Change in volume per atom, density of states near the Fermi level and distance to the site's neighbours of gallium-doped crystals

This page collects change in volume per atom, density of states near the Fermi level and distance to the site's neighbours for 6 gallium-doped crystals. All values come from PBEsol calculations in VASP 6.6.1.

| crystal | crystal structure | defect | change in volume (%) | DOS within 0.4 eV of the Fermi level (states/eV per atom) | mean distance to neighbours (Å) |
|---|---|---|---|---|---|
| Zr3Tl | Pm-3n | Ga-doped, cell of 32 atoms | -0.93 | 0.98 | 3.0581 |
| YZn | CsCl type | Ga-doped, cell of 32 atoms | 0.05 | 0.89 | 3.0479 |
| CdPt3 | Cu3Au type | Ga-doped, cell of 32 atoms | -0.77 | 0.80 | 2.7601 |
| AlIn2P3 | P-3m1 | Ga-doped, cell of 24 atoms | 0.24 | 0.42 | 2.5751 |
| Pd2SiGe | P4mm | Ga-doped, cell of 32 atoms | -0.26 | 0.21 | 2.5695 |
| Al3S4 | Fd-3m | Ga-doped, cell of 28 atoms | 0.99 | 0.20 | 2.5552 |

For change in volume per atom, the values run between -0.93 % for Ga-doped Zr3Tl and 0.99 % for Ga-doped Al3S4. The table shows a tendency for density of states near the Fermi level to fall where change in volume per atom rises. Compare Ga-doped YZn with Ga-doped CdPt3: Ga-doped YZn has the larger change in volume per atom, 0.05 % against -0.77 %, while its density of states near the Fermi level of 0.89 states/eV per atom is higher than the 0.80 states/eV per atom of Ga-doped CdPt3.